For this report I calculated the band gaps of 8 crystals with the cubic perovskite structure, using PBEsol in Elk, and the results are gathered in the table below. Prior to the calculations reported here, each structure was relaxed with LDA. The column for mean atomic mass follows from the formula alone and did not need any calculation.

| crystal | mean atomic mass (u) | band gap (eV) |
|---|---|---|
| LaAlO3 | 42.78 | 3.5 |
| NaWO3 | 50.97 | 0.0 |
| ZrSnO3 | 51.59 | 1.7 |
| BaZrO3 | 55.31 | 3.2 |
| NaTaO3 | 50.39 | 2.4 |
| NaNbO3 | 32.78 | 1.7 |
| CsPbF3 | 79.42 | 2.3 |
| NaMoO3 | 33.39 | 0.0 |

NaNbO3 and NaMoO3 have almost the same mean atomic mass (32.78 u and 33.39 u), but their band gap differs clearly, at 1.7 eV and 0.0 eV. I could not find a clear connection between the mean atomic mass and the band gap in these results. The mean band gap is 1.0 eV for the 4 crystals that contain sodium and 2.7 eV for all the others.